# Density, mean nearest-neighbour distance and minimum direct gap for a set of crystals that contain magnesium

For 7 crystals that contain magnesium, the table gives density, mean nearest-neighbour distance and minimum direct gap as calculated with PBEsol in Quantum ESPRESSO. Unlike the other columns, the mean atomic mass comes from the formula alone.

| crystal | structure | mean atomic mass (u) | density (g/cm³) | mean nearest-neighbour distance (Å) | minimum direct gap (eV) |
|---|---|---|---|---|---|
| Mg2ScNbO6 | P4/mmm | 28 | 3.790 | 2.065 | 1.76 |
| MgZn2Te2Se | Imm2 | 82 | 4.926 | 2.573 | 1.17 |
| MgZrO3 | R-3 | 33 | 4.707 | 2.037 | 4.60 |
| MgSnO3 | R3c | 38 | 5.664 | 2.040 | 2.53 |
| KMg4As2P | P4/mmm | 40 | 2.723 | 2.754 | 1.17 |
| MgTa2O6 | Cmmm | 54 | 7.760 | 1.949 | 2.56 |
| Mg4CdO5 | I-4m2 | 29 | 3.782 | 2.001 | 1.79 |

Mean nearest-neighbour distance and minimum direct gap tend to move in opposite directions, a larger mean nearest-neighbour distance mostly paired with a smaller minimum direct gap. Exceptions exist. For MgZrO3, the mean nearest-neighbour distance is 2.037 Å and the minimum direct gap 4.60 eV, for MgTa2O6 they are 1.949 Å and 2.56 eV, so the mean nearest-neighbour distance of MgZrO3 is larger while its minimum direct gap is larger. Similar mean nearest-neighbour distance does not mean similar minimum direct gap: Mg2ScNbO6 and MgZrO3 have 2.065 Å and 2.037 Å, but 1.76 eV and 4.60 eV.